For 9 crystals of space group Fd-3m, the table gives the densities of states near the Fermi level as calculated with PBE in SIESTA 5.4.2. The mean atomic mass follows from the formula and is not a calculated result.

```
crystal  mean atomic mass (u)  DOS within 0.2 eV of the Fermi level (states/eV per atom)
Fe                      55.84                                                      0.857
CdCu                    87.98                                                      0.260
LiCd                    59.67                                                      0.333
CdAg                   110.14                                                      0.254
LiAl                    16.96                                                      0.181
MgCd                    68.36                                                      0.368
ZnCd                    88.89                                                      0.344
LiZn                    36.16                                                      0.301
NaTl                   113.69                                                      0.411
```

Of all entries, Fe has the highest density of states near the Fermi level and LiAl the lowest density of states near the Fermi level, with 0.857 states/eV per atom and 0.181 states/eV per atom. The mean atomic mass and the density of states near the Fermi level show no clear relation in this table.